## Calculated electron affinity, in-plane Young's modulus and ionisation energy for sheets that contain selenium

All 7 sheets that contain selenium in the table were run with PBE in CP2K 2026.2, and the columns give electron affinity, in-plane Young's modulus and ionisation energy.

```
crystal,electron affinity (eV),in-plane Young's modulus (N/m),ionisation energy (eV)
W2SeS3,3.76,136.9,5.51
Mo2SeS3,4.17,121.3,5.78
W3Te2Se4,3.48,103.5,4.83
SiSe2,5.19,91.1,5.69
Hf3Se2S4,5.14,79.8,6.26
In2SeS,3.77,49.6,5.54
PbSe,3.32,49.0,4.58
```

For these crystals, knowing the in-plane Young's modulus tells you little about the ionisation energy. For PbSe the in-plane Young's modulus is 49.0 N/m, the lowest in the set, whereas W2SeS3 reaches 136.9 N/m, the highest.